Computed work function and density of states near the Fermi level for a set of films that contain zinc

Listed below are 6 films that contain zinc with their work function and density of states near the Fermi level, as obtained from PBE+D3(BJ) calculations in GPAW 26.7.0. The geometries are those obtained from an earlier relaxation with PBEsol.

| crystal | crystal structure | film | work function (eV) | DOS within 0.2 eV of the Fermi level (states/eV per atom) |
|---|---|---|---|---|
| Li2ZnCd(111) | – | 8 Å, Zn at the surface | 2.708 | 0.473 |
| CaZn2Ge2(100) | P4/nmm | 8.5 Å | 3.881 | 0.304 |
| ZnSnBi2(11-20) | R3m | 6.9 Å | 4.301 | 0.583 |
| ZnSnSb2(001) | P-4m2 | 18.8 Å | 4.342 | 0.276 |
| ZnBeHg2(001) | P2_1 | 18.8 Å | 4.425 | 0.302 |
| ZnPbPN(11-20) | P3m1 | 7.5 Å | 4.968 | 0.169 |

- Crystals with a higher density of states near the Fermi level tend to have a smaller work function.
- Against this tendency, the work function of ZnSnBi2(11-20) (4.301 eV) is larger than that of Li2ZnCd(111) (2.708 eV), even though the density of states near the Fermi level of ZnSnBi2(11-20) (0.583 states/eV per atom) is higher than that of Li2ZnCd(111) (0.473 states/eV per atom).
- The highest density of states near the Fermi level in the table is found for ZnSnBi2(11-20) (0.583 states/eV per atom), the lowest for ZnPbPN(11-20) (0.169 states/eV per atom).